Calculated distance to the site's neighbours and change in volume per atom of point defects in crystals that contain aluminium

We look at the distance to the site's neighbours and change in volume per atom of 9 point defects in crystals that contain aluminium. The numbers are calculated, not measured. The method is r2SCAN+SOC, and the program is the unnamed code.

\begin{tabular}{lrrrr}
\hline
crystal & crystal structure & defect & mean distance to neighbours (Å) & change in volume (\%) \\
\hline
Al & fcc & Sn-doped, cell of 27 atoms & 2.91 & 2.542 \\
TaAl3 & I4/mmm & As-doped, cell of 36 atoms & 2.84 & 0.184 \\
TiAl3 & I4/mmm & 4.17\% Hg & 2.82 & 1.002 \\
VAl3 & I4/mmm & 11.1\% Ta & 2.78 & 1.022 \\
LiZrAlPd & F-43m & Hf-doped, cell of 32 atoms & 2.73 & -0.268 \\
Ga3AlAs4 & P-4m2 & 16.7\% Sn, +1\% biaxial strain in the (001) plane & 2.65 & 2.809 \\
TiAlCu2 & Heusler & Ga-doped, cell of 32 atoms & 2.60 & -0.114 \\
YAl2N3 & P2\_1/m & O-doped, cell of 24 atoms & 2.28 & -1.204 \\
AlAgO2 & R-3m & Sn-doped, cell of 28 atoms & 2.05 & 5.450 \\
\hline
\end{tabular}

The distance to the site's neighbours does not follow the change in volume per atom in any clear way. Neither rises nor falls with the other. The range of the change in volume per atom runs from -1.204 % for O-doped YAl2N3 to 5.450 % for Sn-doped AlAgO2.